Survey of density, maximum atomic spin moment and lattice parameter a across crystals of space group P6/mmm that contain ruthenium

The table below gives the density, maximum atomic spin moment and lattice parameter a of 7 crystals of space group P6/mmm that contain ruthenium, calculated with PBE in VASP.

```
crystal    density (g/cm³)  max. spin moment of an atom (μB)  a (Å)
LuRu5               11.303                               0.3   5.15
LaRu3Sn2             9.209                               0.3   5.83
LaYRu6Sn4            9.019                               0.4   5.77
LaRu3Pb2            11.033                               0.4   5.89
PrRu3C2             10.192                               1.8   5.53
CoAgRu2              9.038                               2.2   5.21
LaDyRu6B4            9.773                               4.7   5.55
```

The lattice parameter a and the density do not appear to be related in any consistent way here. Averaged over the 4 crystals that contain lanthanum, the lattice parameter a is 5.76 Å. For the remaining crystals the average is 5.30 Å.